Table of maximum atomic spin moment and formation energy for crystals of three elements

11 crystals of three elements. Columns: maximum atomic spin moment and formation energy. Values calculated with PBE, run in VASP.

\begin{tabular}{lrr}
\hline
crystal & max. spin moment of an atom (μB) & formation energy (eV/atom) \\
\hline
MnPt3O8 (C2/m) & 2.69 & -0.792 \\
YGaNi (Pnma) & 0.00 & -0.648 \\
Y4Co7Ge6 (Im-3m) & 0.00 & -0.553 \\
TiAl4Ni15 (P4/mmm) & 0.27 & -0.448 \\
La4VAl15 (R-3m) & 1.63 & -0.211 \\
V7Cr2Ni6 (P2/m) & 0.00 & -0.142 \\
YCr4Ge2 (P4\_2/mnm) & 0.00 & -0.099 \\
FeNi6Pt (R-3m) & 2.92 & -0.068 \\
NiSn3Sb (P4\_2/mnm) & 0.00 & -0.054 \\
Co2Ni3Cu2 (R3m) & 1.72 & 0.028 \\
NbMn2Ni (R-3m) & 2.03 & 0.038 \\
\hline
\end{tabular}

Mean maximum atomic spin moment: 0.00 μB for the 3 crystals that contain yttrium, 1.41 μB for the others. In this set, maximum atomic spin moment does not follow formation energy in any clear way.